For this table we took 14 crystals of space group R-3m that contain germanium and ran PET-MAD-S 1.6 calculations in UPET 0.3.1 to get their mean nearest-neighbour distance and density. Mean atomic mass was taken straight from the formula rather than from the calculations.

| crystal | mean nearest-neighbour distance (Å) | density (g/cm³) | mean atomic mass (u) |
|---|---|---|---|
| Si4Ge | 2.3605 | 2.976 | 37 |
| GeP3 | 2.2817 | 3.844 | 41 |
| CaGe2 | 2.7057 | 4.370 | 62 |
| GeSnS2 | 2.7798 | 4.759 | 64 |
| Sc2GeSe | 2.7223 | 4.804 | 60 |
| Si3Ge3N8 | 1.8315 | 5.440 | 30 |
| Sr4CdHgGe2 | 3.3763 | 5.578 | 101 |
| GeSnSe2 | 2.8865 | 5.828 | 87 |
| GeSnTe2 | 3.0535 | 6.286 | 112 |
| Ge3N2 | 2.1778 | 6.372 | 49 |
| GeBi2Te2Se2 | 2.9127 | 7.500 | 129 |
| HgGeTe2 | 2.9959 | 7.959 | 132 |
| Cu5Ge2 | 2.4383 | 8.203 | 66 |
| Pd3GePb2 | 2.7482 | 11.672 | 134 |

Crystals whose density was higher usually had a mean atomic mass that was higher as well, with some exceptions. One exception was Si3Ge3N8 against CaGe2. Si3Ge3N8 had the higher density (5.440 g/cm³ against 4.370 g/cm³), yet its mean atomic mass was lower, 30 u against 62 u. The atoms of CaGe2 were heavier than those of Si3Ge3N8, yet CaGe2 came out less dense. That was because each atom occupied more volume, 23.48 Å³ compared with 9.03 Å³. For GeSnTe2 and Ge3N2 the density was practically the same (6.286 g/cm³ and 6.372 g/cm³), while the mean atomic mass was not, with 112 u for GeSnTe2 and 49 u for Ge3N2. Pd3GePb2 stood out with the highest density of the set, 11.672 g/cm³, and Si4Ge with the lowest density, 2.976 g/cm³. Swapping one element for the next one down its group, as in GeSnS2 4.759 g/cm³, GeSnSe2 5.828 g/cm³, GeSnTe2 6.286 g/cm³, raised the density at each step.